Crystals of space group R32 that contain tungsten and their formation energy and lattice parameter a

The table below lists the formation energy and lattice parameter a of 8 crystals of space group R32 that contain tungsten, all calculated at the PET-OMat-S level with UPET.

```
crystal,formation energy (eV/atom),a (Å)
TaW2N3,-0.566,5.02
W3P2C,-0.129,5.47
Ti3Al2W3,-0.169,7.13
W5Mo3,0.096,7.17
Al5W,-0.142,4.93
Nb3W5,0.103,7.31
Ti3W5,0.043,7.17
Hf3Ga2W3,-0.013,7.36
```

In most cases, the crystal with the higher formation energy of a given pair is also the one with the larger lattice parameter a. Compare W5Mo3 with Hf3Ga2W3: the formation energy is higher for W5Mo3 (0.096 eV/atom, against -0.013 eV/atom), whereas the lattice parameter a is smaller (7.17 Å, against 7.36 Å). At 7.36 Å, the lattice parameter a of Hf3Ga2W3 is the largest in the table, whereas that of Al5W, at 4.93 Å, is the smallest.